These 10 crystals of space group P-6m2 are listed with their density and volume per atom, which we calculated with vdW-DF-cx in SIESTA. The mean atomic mass column comes from the formula alone, not from the calculations.

| crystal | density (g/cm³) | mean atomic mass (u) | volume per atom (Å³) |
|---|---|---|---|
| VInP2Cl2 | 3.808 | 50 | 21.7 |
| CaInH2N | 2.842 | 34 | 20.0 |
| Ga2PN | 3.874 | 46 | 19.8 |
| NbPBr | 5.732 | 68 | 19.7 |
| HfNbMo2S8 | 5.285 | 60 | 18.8 |
| NbWMo2S8 | 5.601 | 60 | 17.9 |
| Mn6CoMo | 9.081 | 61 | 11.1 |
| TaMo5N6 | 10.123 | 62 | 10.2 |
| TaV5N6 | 8.061 | 43 | 8.9 |
| TaCr5N6 | 8.580 | 44 | 8.5 |

The volume per atom spans from TaCr5N6, at 8.5 Å³, to VInP2Cl2, at 21.7 Å³. On the whole, the crystals with a higher density are the ones with a smaller volume per atom. Take Mn6CoMo and TaV5N6: the density is higher for Mn6CoMo (9.081 g/cm³ against 8.061 g/cm³), but the volume per atom is larger (11.1 Å³ against 8.9 Å³). Take the ratio that defines density, mean atomic mass over volume per atom. Mn6CoMo has the larger volume, but its mean atomic mass is 61 u, against 43 u for TaV5N6. That is why Mn6CoMo comes out as the denser crystal. Compare TaMo5N6 with TaCr5N6 as well. The density is higher for TaMo5N6, 10.123 g/cm³ against 8.580 g/cm³, yet the volume per atom of TaMo5N6 is larger: 10.2 Å³ against 8.5 Å³ for TaCr5N6. The mean atomic mass decides it here. For TaMo5N6 it is 62 u, for TaCr5N6 only 44 u. Since density is that mass divided by the volume per atom, TaMo5N6 ends up denser even though its volume per atom is larger. The 3 crystals that contain tantalum have a mean volume per atom of 9.2 Å³. For the others it is 18.4 Å³.

One limit of these calculations is that they do not show whether the crystals can be made. Some of them are purely on paper.